This data set holds 9 single layers with their mean nearest-neighbour distance and effective electron mass, all calculated with PBEsol using GPAW.

```
crystal         mean nearest-neighbour distance (Å)  electron mass (mₑ)
GaSe                                           2.46               0.152
Mo2Te2SeS                                      2.52               0.765
MgSnSeS                                        2.54               0.207
GeSn2Se4S2                                     2.54               0.368
AlGa2In3Te2Se4                                 2.54               0.178
In4Se3S                                        2.59               0.193
LiSbBr4                                        2.76               0.373
BiSbSe3                                        2.84               0.108
Sc2Te3                                         2.85               0.450
```

The table showed no evident trend linking the effective electron mass to the mean nearest-neighbour distance.